# Maximum zone-centre phonon frequency without LO shift, formation energy, lattice parameter a and minimum optical phonon frequency for a set of crystals of space group C222 that contain platinum

We computed the maximum zone-centre phonon frequency without LO shift, formation energy, lattice parameter a and minimum optical phonon frequency of 6 crystals of space group C222 that contain platinum with PET-OMat-S in UPET 0.3.1. The values are listed below.

<table>
<tr><th>crystal</th><th>max. phonon at Γ, no LO shift (cm⁻¹)</th><th>formation energy (eV/atom)</th><th>a (Å)</th><th>min. optical phonon at Γ (cm⁻¹)</th></tr>
<tr><td>TiAl8Pt3</td><td>391.1</td><td>-0.50</td><td>5.2819</td><td>-47.04</td></tr>
<tr><td>Hf2CoPt3Si4</td><td>540.8</td><td>-0.76</td><td>5.4431</td><td>35.28</td></tr>
<tr><td>ZnPtSn8</td><td>151.4</td><td>-0.12</td><td>6.5595</td><td>39.96</td></tr>
<tr><td>Al8Cu3Pt</td><td>309.9</td><td>-0.28</td><td>5.0293</td><td>44.04</td></tr>
<tr><td>PdPtSn8</td><td>151.8</td><td>-0.26</td><td>6.5328</td><td>46.11</td></tr>
<tr><td>V2Zn5Pt</td><td>241.8</td><td>-0.08</td><td>5.6801</td><td>49.89</td></tr>
</table>

The lattice parameter a is largest for ZnPtSn8 (6.5595 Å) and smallest for Al8Cu3Pt (5.0293 Å). Looking down the table, one sees that the lattice parameter a mostly runs opposite to the maximum zone-centre phonon frequency without LO shift: crystals with a higher maximum zone-centre phonon frequency without LO shift usually have a smaller lattice parameter a. Hf2CoPt3Si4 is an exception to this trend: its maximum zone-centre phonon frequency without LO shift is higher than that of Al8Cu3Pt (540.8 cm⁻¹ against 309.9 cm⁻¹), yet its lattice parameter a is larger (5.4431 Å against 5.0293 Å). The frequencies below zero in the table are imaginary frequencies, written with a minus sign by convention. They tell us that the structure is not stable in the form in which it was computed.